A table of 18 point defects in crystals that contain sulfur is given below, with the distance to the site's neighbours and change in volume per atom of each. These quantities were computed with PBEsol, and the unnamed code was used for the calculations.

| crystal | crystal structure | defect | mean distance to neighbours (Å) | change in volume (%) |
|---|---|---|---|---|
| Cd3Se2S | Cm | Cl-doped, cell of 36 atoms | 2.788 | 1.9 |
| Cd4SeS3 | R-3m | Br-doped, cell of 32 atoms | 2.885 | 1.7 |
| Zr5S8 | R-3m | Te-doped, cell of 52 atoms | 2.831 | 1.4 |
| Sn2PbSe2S | P3m1 | 25% Bi | 2.924 | 1.3 |
| Pb3SeS2 | P-1 | Br-doped, cell of 36 atoms | 3.178 | 1.2 |
| Ge3TeSeS | P3m1 | In-doped, cell of 24 atoms | 2.760 | 1.1 |
| ZrHfTi2S8 | Pm | Cu-doped, cell of 24 atoms | 2.608 | 0.8 |
| CuAgHgSnS4 | I-4 | Mn-doped, cell of 64 atoms | 2.341 | 0.8 |
| ScS | rock salt | Y-doped, cell of 54 atoms | 2.660 | 0.8 |
| CdAg2SnSeS3 | Cm | Mg-doped, cell of 32 atoms | 2.497 | 0.8 |
| SnPb5Se2S4 | Cm | Bi-doped, cell of 36 atoms | 2.885 | -0.1 |
| Ir3S8 | R-3 | P-doped, cell of 33 atoms | 2.298 | -0.2 |
| CdS | R3m | Au-doped, −0.75% biaxial strain in the (111) plane, cell of 32 atoms | 2.451 | -0.5 |
| ZnS | zinc blende | 12.5% Cu | 2.263 | -1.7 |
| SnS2 | Fd-3m | Pd-doped, cell of 24 atoms | 2.388 | -2.0 |
| Cu2ZnSnS4 | I-42m | O-doped, cell of 32 atoms | 2.104 | -2.5 |
| Cd3SeS2 | P-3m1 | N-doped, cell of 24 atoms | 2.393 | -2.5 |
| HgS | zinc blende | N-doped, cell of 32 atoms | 2.176 | -2.9 |

The smallest distance to the site's neighbours in this set, 2.104 Å, belongs to O-doped Cu2ZnSnS4, and the largest distance to the site's neighbours, 3.178 Å, belongs to Br-doped Pb3SeS2. In general, the distance to the site's neighbours tends to be larger where the change in volume per atom is larger. This is a tendency, not a strict rule. The trend does not hold everywhere. Compared with Br-doped Pb3SeS2, Cl-doped Cd3Se2S has a larger change in volume per atom (1.9 % against 1.2 %), but its distance to the site's neighbours is smaller (2.788 Å against 3.178 Å). When the mean distance to the site's neighbours is taken separately, 2.996 Å is obtained for the 3 crystals that contain lead and 2.496 Å for the others.